**Crystals of space group R3m that contain phosphorus: calculated mean nearest-neighbour distance, elastic constant C44 and shear modulus**

The table lists the mean nearest-neighbour distance, elastic constant C44 and shear modulus of 14 crystals of space group R3m that contain phosphorus, as calculated at the SevenNet-l3i5 level with SevenNet 0.13.0.

| crystal | mean nearest-neighbour distance (Å) | C44 (GPa) | shear modulus (GPa) |
|---|---|---|---|
| In5SbAs3P | 2.6719 | 18 | 20.38 |
| In4BiAsP2 | 2.6509 | 17 | 19.44 |
| Ga2In2Sb3P | 2.6218 | 16 | 18.22 |
| Mg2PI | 2.5460 | 7 | 11.60 |
| Ga4Sb2AsP | 2.5046 | 22 | 24.80 |
| Al5SbAs3P | 2.4771 | 27 | 29.72 |
| AlGaSbP | 2.4655 | 26 | 26.45 |
| Al8Sb3AsP4 | 2.4553 | 27 | 29.48 |
| Al2Ga3As4P | 2.4475 | 28 | 31.53 |
| GaInP2 | 2.4302 | 32 | 35.17 |
| AlGa2In2P5 | 2.4119 | 31 | 35.41 |
| Al4InP5 | 2.3934 | 32 | 38.28 |
| Zn2AlInP2S2 | 2.3773 | 24 | 27.94 |
| Al3InP2N2 | 2.0667 | 28 | 30.47 |

The 8 crystals that contain aluminium have a mean elastic constant C44 of 28 GPa, while the mean for the others is 19 GPa. A higher elastic constant C44 is, in most cases, accompanied by a higher shear modulus. A departure from this tendency is seen for AlGaSbP and Zn2AlInP2S2. Although the elastic constant C44 of AlGaSbP (26 GPa) is higher than that of Zn2AlInP2S2 (24 GPa), its shear modulus is lower, at 26.45 GPa against 27.94 GPa.